Band gap and mean nearest-neighbour distance of crystals that contain oxygen

The values in the following table are the band gap and mean nearest-neighbour distance of 15 crystals that contain oxygen. I obtained them from WC calculations carried out in SIESTA 5.4.2.

```
crystal,band gap (eV),mean nearest-neighbour distance (Å)
La2AuO4 (I4/mmm),0.00,2.27
Ca2AgOsO6 (Fm-3m),0.00,2.11
Ba2PdPbO4 (I4/mmm),0.00,2.28
Au2ClO3 (R-3m),0.00,2.19
NaCoO2 (R-3m),0.74,2.03
MgZn2O3 (I-4m2),1.52,1.98
KLaHfTiO6 (F-43m),2.33,2.13
ZrTiO4 (P-4m2),2.36,1.99
Sr2ZrTiO6 (Fm-3m),2.38,2.14
ZnSiO3 (C2/m),2.92,1.77
LaTaO4 (Cmc2_1),3.25,2.02
Ti2GeO6 (C222),3.72,1.78
LaLuAl2O6 (Imm2),4.31,1.98
Y2SiGeO7 (Cm),4.34,1.79
Sc2AlGaO6 (R3),4.63,1.94
```

On the whole, the mean nearest-neighbour distance is smaller where the band gap is larger. Sr2ZrTiO6 has a larger band gap than NaCoO2 (2.38 eV against 0.74 eV), yet its mean nearest-neighbour distance is larger: 2.14 Å against 2.03 Å. The largest mean nearest-neighbour distance in the table belongs to Ba2PdPbO4 (2.28 Å), the smallest to ZnSiO3 (1.77 Å). The band gaps from WC tend to be smaller than measured band gaps. I cannot tell from these calculations whether every one of these crystals can be made. Some are known only on paper.